Each row holds one of 7 indium-doped crystals, together with its distance to the site's neighbours and change in volume per atom. The values come from PBEsol calculations run in VASP.

```
crystal	crystal structure	defect	mean distance to neighbours (Å)	change in volume (%)
AuPt	P4/mmm	In-doped, cell of 24 atoms	2.86	0.642
MgZn3O4	P3m1	In-doped, cell of 32 atoms	2.10	2.603
MgZnO2	Cm	In-doped, cell of 24 atoms	2.11	3.669
Ba2ZrNbO6	P4/mmm	In-doped, cell of 40 atoms	2.98	-0.401
ZnGeN2	R3m	In-doped, cell of 28 atoms	2.16	1.745
ZrAl3	I4/mmm	In-doped, cell of 32 atoms	2.97	1.084
Cd5Se4S	R3m	In-doped, cell of 30 atoms	2.66	1.165
```

As a tendency, change in volume per atom drops as distance to the site's neighbours grows. Entries with a larger distance to the site's neighbours generally show a smaller change in volume per atom. Against this tendency, In-doped MgZnO2 has a larger distance to the site's neighbours than In-doped MgZn3O4 (2.11 Å against 2.10 Å) but a larger change in volume per atom (3.669 % against 2.603 %). At the top end of the change in volume per atom range stands In-doped MgZnO2 with 3.669 %. The bottom end is In-doped Ba2ZrNbO6 with -0.401 %.